## Band gaps of crystals with the wurtzite structure from calculation

In a series of FLEUR calculations with LDA, the band gaps were determined for 14 crystals with the wurtzite structure, and the table summarizes the outcome. The geometries entering the calculations had been obtained earlier by relaxation with r2SCAN. No calculation was needed for the mean atomic mass, which is obtained directly from the chemical formula.

```
crystal  mean atomic mass (u)  band gap (eV)
AlN                      20.5            4.3
MgSe                     51.6            2.4
GeC                      42.3            2.3
ZnS                      48.7            2.0
AlP                      29.0            1.8
AlAs                     51.0            1.6
ZnTe                     96.5            1.0
CdS                      72.2            0.9
CuCl                     49.5            0.5
SiGe                     50.4            0.4
HgS                     116.3            0.0
GaSb                     95.7            0.0
NbN                      53.5            0.0
TaN                      97.5            0.0
```

Crystals with a higher mean atomic mass tend to have a smaller band gap, although the trend is not strict. One pair that departs from this trend is MgSe and AlP. Although the mean atomic mass of MgSe is higher (51.6 u compared with 29.0 u), its band gap of 2.4 eV is larger than the 1.8 eV found for AlP. The 3 crystals that contain aluminium have a mean band gap of 2.6 eV, while the remaining crystals average 0.9 eV.

Band gaps calculated with LDA are usually smaller than measured ones.